SevenNet 0.13.0 was used with SevenNet-l3i5 for all entries. The table holds minimum optical phonon frequency, elastic constant C33, elastic constant C44 and transverse speed of sound. It covers 14 crystals that contain magnesium.

| crystal | structure | min. optical phonon at Γ (cm⁻¹) | C33 (GPa) | C44 (GPa) | transverse speed of sound (km/s) |
|---|---|---|---|---|---|
| CaMg2Bi2 | P-3m1 | 45 | 55.70 | 14.3 | 1.5 |
| MgZn2Se3 | I-4m2 | 58 | 68.25 | 24.4 | 2.0 |
| MgSiP2 | I-42d | 121 | 81.21 | 41.6 | 3.6 |
| Mg4AsCl5 | P-62m | 66 | 85.57 | 17.3 | 2.3 |
| MgZn3Se4 | P3m1 | 34 | 97.32 | 14.7 | 2.0 |
| MgTiInC | P-6m2 | 32 | 105.17 | 12.9 | 2.4 |
| Mg2ZnCdSe4 | P4/mmm | -82 | 105.26 | 31.0 | 2.4 |
| Mg3ZnSe4 | P4/mmm | -72 | 105.61 | 36.1 | 2.7 |
| MgHfInC | P-6m2 | 34 | 107.03 | 16.8 | 2.1 |
| Mg5TeS4 | I4/m | 68 | 109.63 | 38.3 | 3.4 |
| RbKMg2F6 | P4/mmm | 101 | 115.58 | 43.5 | 3.4 |
| Mg2MnZnO4 | P4mm | 107 | 194.09 | 76.3 | 3.7 |
| Mg4Ga2O7 | P6_3/mmc | 33 | 227.76 | 49.8 | 3.5 |
| MgZn4O5 | R-3m | 72 | 278.04 | 54.0 | 3.2 |

There is a trend here. Where the elastic constant C44 is higher, the transverse speed of sound is mostly higher as well. Not every pair fits. MgZn2Se3 has the higher elastic constant C44, 24.4 GPa compared with 12.9 GPa for MgTiInC. Its transverse speed of sound, 2.0 km/s, is lower than the 2.4 km/s of MgTiInC. Consider the crystals that contain oxygen. There are 3 of them. On average their transverse speed of sound is 3.5 km/s, against 2.5 km/s for the others. Among these crystals, Mg2MnZnO4 has the highest transverse speed of sound. CaMg2Bi2 has the lowest one. The table lists frequencies as negative numbers in some rows. By convention, a negative value marks an imaginary frequency. So the structure is not stable in this form.